Table of maximum gap near the Fermi level and change in volume per atom: point defects in crystals that contain molybdenum

The table lists maximum gap near the Fermi level and change in volume per atom for 7 point defects in crystals that contain molybdenum. All values were calculated with rev-vdW-DF2 in VASP.

```json
[
  {"crystal": "MoTeS", "crystal structure": "P-6m2", "defect": "As-doped, cell of 24 atoms", "max. gap near the Fermi level (eV)": 0.269, "change in volume (%)": -0.358},
  {"crystal": "MoTe2", "crystal structure": "P6_3/mmc", "defect": "25% I", "max. gap near the Fermi level (eV)": 0.294, "change in volume (%)": 1.701},
  {"crystal": "WMoSe2S2", "crystal structure": "Pm", "defect": "12.5% P", "max. gap near the Fermi level (eV)": 0.354, "change in volume (%)": -0.621},
  {"crystal": "WMoSe4", "crystal structure": "P-6m2", "defect": "In-doped, cell of 24 atoms", "max. gap near the Fermi level (eV)": 0.362, "change in volume (%)": 3.147},
  {"crystal": "WMoTe4", "crystal structure": "P-6m2", "defect": "Sb-doped, +1% biaxial strain in the (0001) plane, cell of 24 atoms", "max. gap near the Fermi level (eV)": 0.407, "change in volume (%)": -1.770},
  {"crystal": "WMoTe2Se2", "crystal structure": "P-6m2", "defect": "V-doped, cell of 24 atoms", "max. gap near the Fermi level (eV)": 0.407, "change in volume (%)": -0.990},
  {"crystal": "Mo2Te3Se", "crystal structure": "P3m1", "defect": "Br-doped, cell of 24 atoms", "max. gap near the Fermi level (eV)": 0.450, "change in volume (%)": -1.044}
]
```

The maximum gap near the Fermi level ranges from 0.269 eV for As-doped MoTeS to 0.450 eV for Br-doped Mo2Te3Se. As a rule, where the change in volume per atom is larger, the maximum gap near the Fermi level is smaller. Against the trend, In-doped WMoSe4 has a larger change in volume per atom than As-doped MoTeS, 3.147 % against -0.358 %, and a maximum gap near the Fermi level that is larger, 0.362 eV against 0.269 eV. Averaged over the 4 crystals that contain selenium, the maximum gap near the Fermi level comes to 0.393 eV. Over the others it comes to 0.323 eV.